Density and mean nearest-neighbour distance for a set of crystals of space group P4/mmm

This table contains density and mean nearest-neighbour distance of 18 crystals of space group P4/mmm. The values come from PBEsol calculations run in GPAW. Unlike the other columns, the mean atomic mass does not come from the calculations but from the formula.

| crystal | density (g/cm³) | mean nearest-neighbour distance (Å) | mean atomic mass (u) |
|---|---|---|---|
| K3I2Br | 3.53 | 3.5618 | 75.2 |
| LaLuGa2S6 | 5.29 | 2.5110 | 64.6 |
| AgPb | 11.46 | 3.0969 | 157.5 |
| Ni4PtSi5 | 8.10 | 2.4560 | 57.0 |
| WMoS6 | 3.93 | 2.3153 | 59.0 |
| CaLa | 4.01 | 3.6100 | 89.5 |
| ZrHfSe4 | 7.11 | 2.8056 | 97.6 |
| NbW3 | 16.68 | 2.7515 | 161.1 |
| Ta2FeRu | 14.57 | 2.6578 | 129.7 |
| Cu2RuMo | 10.38 | 2.5559 | 81.0 |
| TaVP2 | 8.13 | 2.4647 | 73.5 |
| YScCu2 | 5.90 | 2.8779 | 65.2 |
| Cs2Sn2IBr4Cl | 4.18 | 3.0886 | 98.5 |
| Al2CoMo | 6.59 | 2.5119 | 52.2 |
| NiAg2Rh | 10.94 | 2.6708 | 94.3 |
| ZrTiN2 | 6.50 | 2.1976 | 41.8 |
| Al5CuW2 | 8.12 | 2.6569 | 70.8 |
| LaMnCu2 | 7.79 | 2.6919 | 80.2 |

A higher mean atomic mass mostly goes with a larger mean nearest-neighbour distance in this table. Compared with K3I2Br, Ta2FeRu has a higher mean atomic mass (129.7 u against 75.2 u) but a smaller mean nearest-neighbour distance (2.6578 Å against 3.5618 Å), contrary to the tendency. The mean nearest-neighbour distance ranges from 2.1976 Å for ZrTiN2 to 3.6100 Å for CaLa.